Worked example: elastic constant C13, Debye temperature and elastic constant C33 of crystals that contain hafnium

The table lists the elastic constant C13, Debye temperature and elastic constant C33 of 13 crystals that contain hafnium. All values were calculated with PET-MAD-S 1.6 in UPET.

```
crystal,structure,C13 (GPa),elastic Debye temperature (K),C33 (GPa)
Na2Hf3Cl8,R3m,17,224.3,52.5
YHf2,R-3m,21,235.6,135.3
HfBeAg2S4,I-42m,56,197.1,82.4
HfNb5N6,R32,73,655.2,560.2
HfTiN2,P-6m2,76,648.6,574.5
Hf2NbC2N,I4mm,77,548.1,509.8
Hf2NbMoN4,P-6m2,97,564.9,532.7
ScHfN2,R-3m,122,619.4,418.1
HfTiPC,P3m1,125,451.2,288.1
HfNbCN,P3m1,129,581.1,594.4
HfTa2SiC4,P3m1,149,423.2,279.0
Hf3Ti4N7,R-3m,174,594.4,391.3
HfMoN2,P-3m1,238,540.5,550.4
```

- Sort the crystals by Debye temperature. The elastic constant C33 then mostly grows as well. So a higher Debye temperature tends to mean a higher elastic constant C33.
- The trend fails for Hf3Ti4N7 and HfMoN2. Their Debye temperature values are 594.4 K and 540.5 K. Their elastic constant C33 values are 391.3 GPa and 550.4 GPa. The elastic constant C33 of Hf3Ti4N7 is lower, although its Debye temperature is higher.
- 8 crystals in the table contain nitrogen. Their mean Debye temperature is 594.0 K. The other crystals have a mean Debye temperature of 306.3 K.